Table of maximum gap near the Fermi level and substitution energy for indium-doped crystals

The table below lists the maximum gap near the Fermi level and substitution energy of 14 indium-doped crystals, as calculated with PBEsol in VASP.

```
crystal,crystal structure,defect,max. gap near the Fermi level (eV),substitution energy (eV)
MnMoO4,P2/c,"In-doped, cell of 24 atoms",0.27,0.47
ZnCdGe2P4,I-4,"In-doped, cell of 32 atoms",0.94,0.61
MgZnO2,Cm,"In-doped, −1.5% biaxial strain in the (10-10) plane, cell of 36 atoms",1.28,1.14
SiPbC2,P-4m2,"In-doped, cell of 32 atoms",0.97,-0.59
GeSnO4,P-42_1m,"In-doped, cell of 24 atoms",1.10,2.14
Cd5HgS6,Pm,"In-doped, cell of 24 atoms",0.53,0.60
Ti4Bi2O11,C2/m,"In-doped, cell of 34 atoms",2.48,6.74
GaN,zinc blende,"In-doped, cell of 32 atoms",1.52,1.55
Mg4ZnO5,Immm,"In-doped, cell of 50 atoms",2.87,2.32
Ba2HfTiO6,Fm-3m,"In-doped, cell of 40 atoms",2.34,6.92
Mg3CdO4,Amm2,"In-doped, cell of 32 atoms",1.68,-0.28
SnF2,P4_12_12,"In-doped, cell of 24 atoms",1.54,1.08
CdS,wurtzite,"In-doped, cell of 36 atoms",0.98,0.78
MgSiN2,R-3m,"In-doped, cell of 28 atoms",3.25,6.03
```

When the crystals are compared in pairs, the one with the larger maximum gap near the Fermi level usually also has the higher substitution energy. A counterexample is In-doped Mg3CdO4, whose maximum gap near the Fermi level (1.68 eV) is larger than that of In-doped GeSnO4 (1.10 eV) but whose substitution energy (-0.28 eV) is lower than the value for In-doped GeSnO4 (2.14 eV). The mean substitution energy is 0.43 eV among the 4 crystals that contain cadmium and 2.78 eV among those that do not.

Only neutral defects are treated, and atoms added or removed are exchanged with the pure elements.